The table below covers 14 films with (001) faces and gives the density of states near the Fermi level and work function of each. HSE06 calculations in the unnamed code supply every value. A prior relaxation with r2SCAN provides the crystal structures for these calculations.

| crystal | crystal structure | film | DOS within 0.2 eV of the Fermi level (states/eV per atom) | work function (eV) |
|---|---|---|---|---|
| LaRhSi(001) | P2_13 | 9.5 Å | 0.558 | 3.13 |
| CrAl(001) | P4/nmm | 11.6 Å | 0.126 | 3.25 |
| Ti2AlO5(001) | Cmcm | 14.5 Å | 0.393 | 3.28 |
| Ta8Au(001) | I4/mmm | 3.4 Å | 0.829 | 3.84 |
| Nb2W(001) | I4/mmm | 19.4 Å | 0.754 | 3.89 |
| BaPt4Si4(001) | I4/m | 9.2 Å | 0.283 | 4.07 |
| V4Pd5(001) | I4/mmm | 5.5 Å | 0.555 | 4.32 |
| V3Cu2(001) | I4/mmm | 6.9 Å | 0.893 | 4.58 |
| Sr2AlO4(001) | I4/mmm | 18.7 Å | 0.766 | 4.66 |
| NbNi4P2(001) | P4_2/mnm | 8.8 Å | 0.380 | 4.70 |
| HfCo4Ge6(001) | I-42m | 8.5 Å | 0.363 | 5.02 |
| AlPd8(001) | I4/mmm | 5.8 Å | 0.691 | 5.02 |
| CuPSe(001) | Pnma | 8.0 Å | 0.482 | 5.34 |
| NbPt8(001) | I4/mmm | 3.9 Å | 0.570 | 5.43 |

In these data, the density of states near the Fermi level does not follow the work function in any clear way. The table's highest density of states near the Fermi level belongs to V3Cu2(001) (0.893 states/eV per atom), its lowest to CrAl(001) (0.126 states/eV per atom). Sr2AlO4(001) and NbNi4P2(001) match closely in work function (4.66 eV against 4.70 eV) and still differ clearly in density of states near the Fermi level (0.766 states/eV per atom against 0.380 states/eV per atom).